We calculated the volume per atom and density of 17 crystals that contain manganese with PET-OMat-S, using UPET, and the results are listed below. The mean atomic mass column is not computed by the method. It is fixed by the formula of each crystal.

| crystal | volume per atom (Å³) | mean atomic mass (u) | density (g/cm³) |
|---|---|---|---|
| MnFe3B2 (Fmm2) | 9.0 | 40.7 | 7.488 |
| Mn4AlInB4 (Cmmm) | 9.8 | 40.5 | 6.825 |
| Sc2MnFeO6 (Fm-3m) | 10.6 | 29.7 | 4.655 |
| Li2VMn3O8 (C2/m) | 10.7 | 25.5 | 3.962 |
| MnGa2GeO6 (P-6m2) | 11.5 | 36.3 | 5.253 |
| MnIn2FeO6 (R3) | 11.8 | 43.6 | 6.145 |
| MnCuF4 (Cmmm) | 12.5 | 32.4 | 4.293 |
| Sr2MnSnO6 (P4/mmm) | 12.9 | 44.5 | 5.744 |
| MnRu3 (P4/mmm) | 13.2 | 89.5 | 11.228 |
| MnCrNi2As2 (Pm) | 13.4 | 62.4 | 7.724 |
| MnIr5 (Cmmm) | 14.1 | 169.3 | 19.899 |
| MnSe2O6 (P2_1/c) | 14.7 | 34.3 | 3.874 |
| V3Mn3SnPb (P3m1) | 14.8 | 80.4 | 9.023 |
| Li3LaMn2 (P6/mmm) | 20.0 | 44.9 | 3.739 |
| La2MnFeSi2 (P-4m2) | 20.6 | 74.1 | 5.962 |
| MnCdS2 (P3m1) | 24.1 | 57.9 | 3.986 |
| CsMnI3 (P6_3/mmc) | 42.8 | 113.7 | 4.409 |

The largest volume per atom in the table belongs to CsMnI3 (42.8 Å³). The smallest volume per atom belongs to MnFe3B2 (9.0 Å³). On the whole, a larger volume per atom goes with a higher mean atomic mass in this table. Expect some exceptions. Compare Li3LaMn2 with MnRu3: Li3LaMn2 has a larger volume per atom (20.0 Å³ versus 13.2 Å³), and still its mean atomic mass of 44.9 u is lower than the 89.5 u of MnRu3.